**Computed formation energy, maximum zone-centre phonon frequency without LO shift, mean nearest-neighbour distance and minimum optical phonon frequency of crystals that contain nitrogen**

The calculations covered 11 crystals that contain nitrogen. They were done in UPET with PET-OMAD-S+D3(BJ). The table records the formation energy, maximum zone-centre phonon frequency without LO shift, mean nearest-neighbour distance and minimum optical phonon frequency for each.

```
crystal     structure  formation energy (eV/atom)  max. phonon at Γ, no LO shift (cm⁻¹)  mean nearest-neighbour distance (Å)  min. optical phonon at Γ (cm⁻¹)
Hf2GeN4        P2_1/m                      -1.123                                889.99                               1.9349                          -107.77
Hf5GeN8            Pm                      -1.368                                885.70                               1.9859                            70.29
AlCuSi2N4         I-4                      -1.114                                884.60                               1.7961                           153.15
ZrTiN2Cl2        P2/m                      -1.848                                728.70                               2.2048                            97.67
AlGaInN3           Cm                      -0.739                                702.83                               1.9325                           128.57
GaN          wurtzite                      -0.683                                690.23                               1.9352                           131.38
YSc4N5           Immm                      -2.151                                660.71                               2.2171                           167.80
Y2ScAlN4           Cm                      -1.751                                646.68                               2.1378                           159.45
Sc2GaIn2N5        R3m                      -0.890                                639.11                               2.2094                            79.28
YSc2N3         I4/mmm                      -2.095                                617.25                               2.1971                           182.93
Y2ScInN4         P2/m                      -1.518                                593.82                               2.3081                           112.70
```

A higher maximum zone-centre phonon frequency without LO shift generally went with a smaller mean nearest-neighbour distance. This was a tendency, not a strict rule. Hf5GeN8 went against this. Its maximum zone-centre phonon frequency without LO shift was higher than that of AlGaInN3 (885.70 cm⁻¹ against 702.83 cm⁻¹). Yet its mean nearest-neighbour distance was larger: 1.9859 Å against 1.9325 Å. Y2ScInN4 had the largest mean nearest-neighbour distance in the table, 2.3081 Å. AlCuSi2N4 had the smallest, 1.7961 Å.

Negative values in the phonon table were imaginary frequencies. They showed that the structure was not stable in this form. These were calculated crystals. The calculations did not show that all can be made, and some exist only on paper.